## Density of states near the Fermi level and formation energy for a set of crystals of space group P3m1 that contain carbon

Below are 7 crystals of space group P3m1 that contain carbon with their density of states near the Fermi level and formation energy. Each value was calculated in VASP with PBEsol.

| crystal | DOS within 0.2 eV of the Fermi level (states/eV per atom) | formation energy (eV/atom) |
|---|---|---|
| BaSiCO | 0.873 | 0.164 |
| TaSi2SnC2 | 0.527 | 0.200 |
| ZrVWC3 | 0.469 | -0.419 |
| Mo2Si3C5 | 0.342 | 0.182 |
| Zr2HfCN2 | 0.283 | -1.673 |
| Si4Ge2SnC3 | 0.142 | 0.367 |
| ZrSi3Ge3C | 0.082 | 0.006 |

The highest formation energy belongs to Si4Ge2SnC3 (0.367 eV/atom). The lowest formation energy belongs to Zr2HfCN2 (-1.673 eV/atom). The density of states near the Fermi level does not follow the formation energy in any clear way in these data. 3 crystals in the table contain zirconium. Their mean formation energy is -0.695 eV/atom, against 0.228 eV/atom for the rest.